Calculated density, density of states near the Fermi level and lattice parameter a, crystals of the Cu3Au type

Calculations with LDA in GPAW 26.7.0 gave the density, density of states near the Fermi level and lattice parameter a of 15 crystals of the Cu3Au type, which are listed in the table.

| crystal | density (g/cm³) | DOS within 0.2 eV of the Fermi level (states/eV per atom) | a (Å) |
|---|---|---|---|
| YAl3 | 3.845 | 0.3 | 4.1860 |
| MnAl3 | 4.189 | 0.6 | 3.7766 |
| MnNi3 | 9.292 | 1.3 | 3.4562 |
| ZnAg3 | 10.508 | 0.3 | 3.9466 |
| NiMo3 | 10.516 | 0.8 | 3.7965 |
| LaPd3 | 10.895 | 0.2 | 4.1179 |
| AgMo3 | 10.942 | 0.6 | 3.9160 |
| TiRh3 | 11.000 | 0.9 | 3.7758 |
| MnPd3 | 11.248 | 1.1 | 3.8085 |
| Pd3Pb | 13.675 | 0.3 | 3.9985 |
| YAu3 | 14.758 | 0.5 | 4.2449 |
| PtRu3 | 15.418 | 1.0 | 3.7720 |
| AlPt3 | 17.843 | 0.6 | 3.8480 |
| MnPt3 | 18.800 | 0.9 | 3.8383 |
| TaIr3 | 21.928 | 0.4 | 3.8568 |

- In most pairs of crystals, the one with the larger lattice parameter a had the lower density of states near the Fermi level.
- YAu3 and ZnAg3 did not fit this. The lattice parameter a of YAu3 was larger (4.2449 Å against 3.9466 Å), but its density of states near the Fermi level, 0.5 states/eV per atom, was higher than the 0.3 states/eV per atom of ZnAg3.
- With almost equal lattice parameters a, 3.8383 Å for MnPt3 and 3.8568 Å for TaIr3, the two crystals still differed clearly in density of states near the Fermi level: 0.9 states/eV per atom against 0.4 states/eV per atom.
- The highest density of states near the Fermi level in the table belonged to MnNi3 (1.3 states/eV per atom), the lowest to LaPd3 (0.2 states/eV per atom).
- For the series MnNi3 1.3 states/eV per atom, MnPd3 1.1 states/eV per atom, MnPt3 0.9 states/eV per atom, where one element was replaced by the next heavier one in its group each time, the density of states near the Fermi level fell throughout.